**Films that contain gallium: calculated band gap, electron affinity and ionisation energy**

The following data cover 17 films that contain gallium. For each crystal they give the band gap, electron affinity and ionisation energy, calculated with LDA in CP2K 2026.2. The geometries used here come from an earlier relaxation with PBE.

| crystal | crystal structure | film | band gap (eV) | electron affinity (eV) | ionisation energy (eV) |
|---|---|---|---|---|---|
| GaInAs2(11-20) | P3m1 | 4.2 Å | 1.7 | 3.81 | 5.5 |
| AlGa2P3(100) | Imm2 | 11.7 Å | 1.1 | 4.43 | 5.6 |
| GaAs(110) | zinc blende | 6.1 Å | 0.3 | 4.78 | 5.1 |
| Sc3GaN4(100) | I4/mmm | 4.5 Å | 1.2 | 2.97 | 4.2 |
| GaAlN2(11-20) | R-3m | 8.9 Å | 0.4 | 4.62 | 5.0 |
| GaCuSe2(110) | I-42d | 4.0 Å | 1.7 | 3.98 | 5.7 |
| Al2Ga2InSb5(11-20) | R3m | 6.7 Å | 0.2 | 4.76 | 4.9 |
| AlGaPN(11-20) | P3m1 | 7.0 Å | 1.4 | 4.02 | 5.4 |
| ScGaN2(010) | Pmmn | 4.5 Å | 1.8 | 2.75 | 4.5 |
| Al2GaInN4(11-20) | P3m1 | 8.1 Å | 1.3 | 4.51 | 5.8 |
| Al2Ga2PN3(11-20) | P3m1 | 6.6 Å | 1.2 | 4.06 | 5.3 |
| GaAlAs2(100) | C2 | 20.3 Å | 1.0 | 4.21 | 5.2 |
| GaIn3Sb4(010) | Cm | 9.3 Å | 0.6 | 4.14 | 4.7 |
| AlGa5As6(010) | Cm | 12.2 Å | 0.9 | 4.15 | 5.1 |
| Ga6As5P(010) | Cm | 6.1 Å | 0.3 | 4.83 | 5.2 |
| GaAlP2(11-20) | P3m1 | 5.8 Å | 1.1 | 4.79 | 5.9 |
| Al3Ga2As2P3(100) | Imm2 | 4.0 Å | 2.0 | 3.83 | 5.8 |

At 4.83 eV, the electron affinity of Ga6As5P(010) is the largest in the set. At 2.75 eV, that of ScGaN2(010) is the smallest. The data show a tendency for the band gap and the electron affinity to move in opposite directions. A crystal with a larger band gap mostly has a smaller electron affinity. One exception concerns Al2GaInN4(11-20) and GaIn3Sb4(010). Of the two, Al2GaInN4(11-20) has the larger band gap, at 1.3 eV compared with 0.6 eV. Its electron affinity of 4.51 eV is nevertheless larger than the 4.14 eV found for GaIn3Sb4(010).